### Calculated net spin moment per atom and mean nearest-neighbour distance of crystals that contain tellurium

The net spin moment per atom and mean nearest-neighbour distance of 8 crystals that contain tellurium are given in the table below. None of these values is measured: each was calculated with PBEsol in Quantum ESPRESSO 7.5.

| crystal | net moment per atom (μB) | mean nearest-neighbour distance (Å) |
|---|---|---|
| LiCrTe2 (P-3m1) | 0.8 | 2.771 |
| CrPtTe2 (P-3m1) | 0.8 | 2.764 |
| MnCuTe2 (P4/mmm) | 1.0 | 2.747 |
| MnHgTe2 (Cm) | 0.0 | 2.706 |
| Cr5Te8 (C2/m) | 1.1 | 2.676 |
| NbCrTe4 (Cmmm) | 0.4 | 2.648 |
| Mn3RuTe8 (R-3) | 0.3 | 2.604 |
| Cr5Te3S5 (Cm) | 1.1 | 2.448 |

For these crystals, the mean nearest-neighbour distance and the net spin moment per atom seem to vary independently of each other. Looking at the mean nearest-neighbour distance, the two ends of the range are LiCrTe2 at 2.771 Å and Cr5Te3S5 at 2.448 Å.